Debye temperature, elastic constant C44 and Poisson's ratio for a set of crystals of space group R-3m

For this exercise I calculated the Debye temperature, elastic constant C44 and Poisson's ratio of 13 crystals of space group R-3m with PBE, running GPAW, and collected the results in the table below.

| crystal | elastic Debye temperature (K) | C44 (GPa) | Poisson's ratio |
|---|---|---|---|
| Ge2TeSe | 303 | 59 | 0.1849 |
| Li4SeS | 457 | 29 | 0.1955 |
| NaYS2 | 353 | 23 | 0.2332 |
| SnPbSe2 | 217 | 41 | 0.2465 |
| ZrTaB2 | 509 | 161 | 0.2498 |
| LiYS2 | 358 | 19 | 0.2578 |
| Cs2HF | 156 | 9 | 0.2627 |
| MnS | 401 | 41 | 0.2784 |
| CsRbF2 | 185 | 13 | 0.2898 |
| ZrHf | 234 | 33 | 0.3232 |
| NaInF4 | 310 | 29 | 0.3328 |
| CsNaF2 | 196 | 15 | 0.3356 |
| Hg2SeS | 161 | 16 | 0.3729 |

No crystal in the table has an elastic constant C44 above that of ZrTaB2 (161 GPa) or below that of Cs2HF (9 GPa). A higher Debye temperature tends to come with a higher elastic constant C44 here, although the pattern is not strict.

Among the exceptions I count LiYS2 and SnPbSe2. Here the crystal with the higher Debye temperature, LiYS2 (358 K against 217 K), has the lower elastic constant C44 (19 GPa against 41 GPa). Li4SeS and Ge2TeSe do not follow the tendency either: Li4SeS has the higher Debye temperature (457 K against 303 K), yet its elastic constant C44 is lower (29 GPa against 59 GPa).